### Crystals of space group P-42m that contain sulfur: lattice parameter a and band gap

For 10 crystals of space group P-42m that contain sulfur, the table gives the lattice parameter a and band gap. These are calculated values, obtained with PBEsol in VASP.

| crystal | a (Å) | band gap (eV) |
|---|---|---|
| Cu8SO3 | 4.33 | 0.68 |
| ZnIn2S4 | 5.53 | 1.46 |
| Cd4Te2SeS | 6.24 | 0.42 |
| Zn4TeSe2S | 5.68 | 1.00 |
| Zn4Te2SeS | 5.80 | 0.91 |
| ZnCdCu4Sn2S8 | 5.45 | 0.00 |
| Cd4TeSe2S | 6.12 | 0.43 |
| Hg4TeSe2S | 6.18 | 0.00 |
| FeCu3Se2S2 | 5.34 | 0.00 |
| Cu2AuAsS4 | 5.40 | 0.00 |

For these crystals, the lattice parameter a does not rise or fall in any regular way with the band gap. The mean lattice parameter a is 5.13 Å for the 4 crystals that contain copper and 5.92 Å for all the others.